The table below lists 8 point defects in crystals that contain germanium with their change in volume per atom and distance to the site's neighbours, all calculated with MACE-MPA-0 in MACE.

```
crystal     crystal structure                                                                defect  change in volume (%)  mean distance to neighbours (Å)
Si5Ge3SnC3               P3m1                                             P-doped, cell of 36 atoms                -0.963                            2.296
SiGe2Pb                 P-4m2                                             B-doped, cell of 32 atoms                -2.814                            2.122
SiGeS4                    I-4                                            Ga-doped, cell of 30 atoms                 0.974                            2.298
Si2Ge                      Cm                                            Ga-doped, cell of 24 atoms                 0.867                            2.412
SiGeO4                    I-4  Ga-doped, +2.25% biaxial strain in the (001) plane, cell of 24 atoms                 0.902                            1.838
Ba2MgInGe2               Pmm2                                            Cd-doped, cell of 24 atoms                 0.071                            2.705
Si3Ge3Sn4                Imm2                                                              12.5% Al                -1.661                            2.590
CuIrGeS4                 Imma                                            Si-doped, cell of 28 atoms                -1.261                            2.365
```

Looking at the distance to the site's neighbours, Cd-doped Ba2MgInGe2 comes out on top with 2.705 Å, and Ga-doped SiGeO4 comes last with 1.838 Å. For this set of crystals, knowing the distance to the site's neighbours tells us little about the change in volume per atom. With distances to the site's neighbours of 2.296 Å and 2.298 Å, P-doped Si5Ge3SnC3 and Ga-doped SiGeS4 are almost level, but the change in volume per atom separates them clearly: -0.963 % against 0.974 %.